Density of states near the Fermi level, surface energy and work function of films with (110) faces that contain silicon

Listed here are 8 films with (110) faces that contain silicon with their density of states near the Fermi level, surface energy and work function, calculated with PBEsol in GPAW 26.7.0.

| crystal | crystal structure | film | DOS within 0.2 eV of the Fermi level (states/eV per atom) | surface energy (J/m²) | work function (eV) |
|---|---|---|---|---|---|
| Ni2SiGe(110) | Pmm2 | 9.0 Å | 0.271 | 0.97 | 4.758 |
| CoSi2(110) | P4/mmm | 5.7 Å | 0.364 | 1.42 | 4.855 |
| TiSiGe(110) | F222 | 8.4 Å | 0.572 | 2.14 | 4.066 |
| TiWSi4(110) | F222 | 4.0 Å | 0.602 | 2.17 | 4.309 |
| TiSi(110) | rock salt | 10.7 Å | 0.769 | 2.18 | 4.479 |
| HfTiSi4(110) | F222 | 8.5 Å | 0.593 | 2.38 | 4.165 |
| TiSi2(110) | Fddd | 8.2 Å | 0.564 | 2.46 | 4.078 |
| ZrSi(110) | Cmcm | 14.0 Å | 0.629 | 2.64 | 2.790 |

Crystals with a higher surface energy mostly have a smaller work function. The tendency does not hold for TiSi(110) and TiSiGe(110). Although the surface energy of TiSi(110) is higher (2.18 J/m² against 2.14 J/m²), its work function is larger (4.479 eV against 4.066 eV). The largest work function in the table is that of CoSi2(110), 4.855 eV. The smallest is that of ZrSi(110), 2.790 eV.